For 11 crystals that contain aluminium, the band gap and effective hole mass were calculated with PW91. The calculations were run in GPAW 26.7.0, and the results are collected in the table. The calculations were done on structures that had previously been relaxed with PBEsol. No calculation is needed for the mean atomic mass, which is given by the formula.

| crystal | structure | band gap (eV) | mean atomic mass (u) | hole mass (mₑ) |
|---|---|---|---|---|
| Al4Ga2Sb3P3 | Pm | 0.4 | 59 | 0.20 |
| Al2In2SbP3 | Amm2 | 0.6 | 62 | 0.19 |
| Al3GaIn2P6 | Cm | 1.5 | 47 | 0.26 |
| Al3As2P | Cmc2_1 | 1.9 | 44 | 0.34 |
| Sc2AlN3 | Imm2 | 2.4 | 26 | 2.13 |
| ScAl2BiO6 | R32 | 2.5 | 40 | 1.22 |
| AlGa2N3 | Imm2 | 2.6 | 35 | 0.48 |
| ScAl2GaN4 | P3m1 | 3.0 | 28 | 0.86 |
| MgZrAl2O6 | Imm2 | 3.6 | 27 | 1.29 |
| LaYAl2O6 | R32 | 4.6 | 38 | 1.00 |
| Al2SiO5 | Pnnm | 5.0 | 20 | 2.97 |

Among the listed crystals, the effective hole mass is largest for Al2SiO5, at 2.97 mₑ, and smallest for Al2In2SbP3, at 0.19 mₑ. Crystals with a higher mean atomic mass tend to have a smaller effective hole mass.

This does not hold for every pair. ScAl2BiO6 has a higher mean atomic mass than AlGa2N3 (40 u against 35 u), but a larger effective hole mass (1.22 mₑ against 0.48 mₑ). A mean effective hole mass of 0.25 mₑ is found for the 4 crystals that contain phosphorus, compared with 1.42 mₑ for the rest.